For 9 crystals that contain iron, we worked out the mean nearest-neighbour distance and density. The method was rev-vdW-DF2, and the program was Quantum ESPRESSO. The table shows the values. The mean atomic mass is not a calculated result. It follows from the formula.

```
crystal,mean nearest-neighbour distance (Å),density (g/cm³),mean atomic mass (u)
FeBN2 (P-3m1),1.6141,4.01,23.67
FeBN2 (P-6m2),1.6191,3.68,23.67
FeS (P4/nmm),2.1612,4.57,43.95
FeS (NiAs type),2.2967,6.04,43.95
Fe2SeS (P4mm),2.1881,5.44,55.68
Fe3Se2S (P4/nmm),2.2227,5.72,59.59
Fe2AsPSe6 (Cm),2.3226,5.53,69.14
FePTe3 (R-3),2.4867,6.67,93.92
NbFeTe4 (Pm),2.6641,7.36,109.86
```

In the table, the density ranges from 3.68 g/cm³ for FeBN2 (P-6m2) to 7.36 g/cm³ for NbFeTe4. So NbFeTe4 has the highest density and FeBN2 (P-6m2) the lowest density. There is a trend in the table. Crystals with a higher density tend to have a larger mean nearest-neighbour distance. FeBN2 (P-3m1) does not fit the trend when compared with FeBN2 (P-6m2). It has the higher density of the two (4.01 g/cm³ and 3.68 g/cm³). However, its mean nearest-neighbour distance is smaller (1.6141 Å and 1.6191 Å).